# Calculated defect formation energy and maximum gap near the Fermi level of point defects in crystals that contain gallium

For 9 point defects in crystals that contain gallium, the defect formation energy and maximum gap near the Fermi level were calculated with PBE, using Quantum ESPRESSO, and the results are collected in the following table.

```
crystal,crystal structure,defect,defect formation energy (eV),max. gap near the Fermi level (eV)
ScAlGa2O6,R3,"Ga-on-Al antisite, cell of 40 atoms",2.90,3.708
Al2GaBN4,Aem2,"B-on-Al antisite (site 1 of 2), cell of 32 atoms",2.41,3.046
ScGa3O6,R3,"Ga-on-Sc antisite, cell of 40 atoms",4.21,2.784
AlGa5N6,Cm,"Cu interstitial, cell of 37 atoms",5.76,1.650
Ga5InN6,Pm,"N vacancy (site 5 of 6), cell of 23 atoms",1.78,1.531
GaAl3As4,Pm,"O interstitial, cell of 33 atoms",-1.46,1.109
ZnGaTlO4,R3m,"O vacancy (next to 1 Ga), cell of 27 atoms",2.31,0.843
Ga2AsP,P-4m2,"H interstitial, cell of 33 atoms",1.73,0.810
GaAgSbCl,R3m,"Ag vacancy, cell of 27 atoms",0.04,0.532
```

If the crystals are compared pairwise, the one with the larger maximum gap near the Fermi level mostly also has the higher defect formation energy. An exception to this is found in the Ga-on-Al antisite in ScAlGa2O6 and the Cu interstitial in AlGa5N6. The maximum gap near the Fermi level of the Ga-on-Al antisite in ScAlGa2O6 is larger (3.708 eV against 1.650 eV), yet its defect formation energy is lower, at 2.90 eV compared with 5.76 eV.

Another case of this kind is found when the O interstitial in GaAl3As4 is compared with the H interstitial in Ga2AsP. The larger maximum gap near the Fermi level belongs to the O interstitial in GaAl3As4 (1.109 eV versus 0.810 eV), but a defect formation energy of −1.46 eV is obtained for it, which is lower than the 1.73 eV of the H interstitial in Ga2AsP. A mean maximum gap near the Fermi level of 2.378 eV is obtained for the 4 crystals that contain aluminium, and one of 1.300 eV for the rest. The largest maximum gap near the Fermi level in the table is found for the Ga-on-Al antisite in ScAlGa2O6, at 3.708 eV, and the smallest maximum gap near the Fermi level for the Ag vacancy in GaAgSbCl, at 0.532 eV. All defects are taken as neutral. Their energies refer to atoms exchanged with the pure elements.